## Calculated values of formation energy, minimum direct gap and mean nearest-neighbour distance for crystals that contain indium

The formation energy, minimum direct gap and mean nearest-neighbour distance shown in the table for 7 crystals that contain indium are not measured but computed, using r2SCAN as implemented in VASP 6.6.1.

```
crystal     structure  formation energy (eV/atom)  minimum direct gap (eV)  mean nearest-neighbour distance (Å)
InBi3Te5Se         Cm                      -0.310                    0.978                               2.9730
YScIn2N4           Pm                      -1.007                    1.611                               2.3154
YScIn2N4         R-3m                      -1.010                    2.374                               2.3309
Sc3InN4          C2/c                      -1.624                    1.524                               2.2321
ScInCd2O5    P6_3/mmc                      -2.025                    1.339                               2.1537
InPO4            Pnma                      -2.293                    3.846                               1.6212
KLi2InF6        Fm-3m                      -2.587                    5.425                               2.3234
```

Crystals with a higher formation energy tend to have a smaller minimum direct gap, although this is a tendency rather than a strict rule. Compare YScIn2N4 (Pm) with ScInCd2O5: YScIn2N4 (Pm) has the higher formation energy, -1.007 eV/atom against -2.025 eV/atom, while its minimum direct gap of 1.611 eV is larger than the 1.339 eV of ScInCd2O5. Of all the crystals in the table, KLi2InF6 has the largest minimum direct gap, at 5.425 eV, whereas InBi3Te5Se has the smallest minimum direct gap, at 0.978 eV.